The following table brings together 6 crystals with the rutile structure, with density and lattice parameter a for each, as calculated with HSE06 in the unnamed program.

```
crystal  density (g/cm³)  a (Å)
Ti2N               5.033  4.914
ZrO2               5.349  4.854
SnO2               6.942  4.755
MgF2               3.145  4.641
TiO2               4.293  4.581
GeO2               6.247  4.409
```

Knowing the lattice parameter a of a crystal here says little about its density, as the two do not follow each other in any clear way. The lattice parameter a spans a range from 4.409 Å for GeO2 up to 4.914 Å for Ti2N.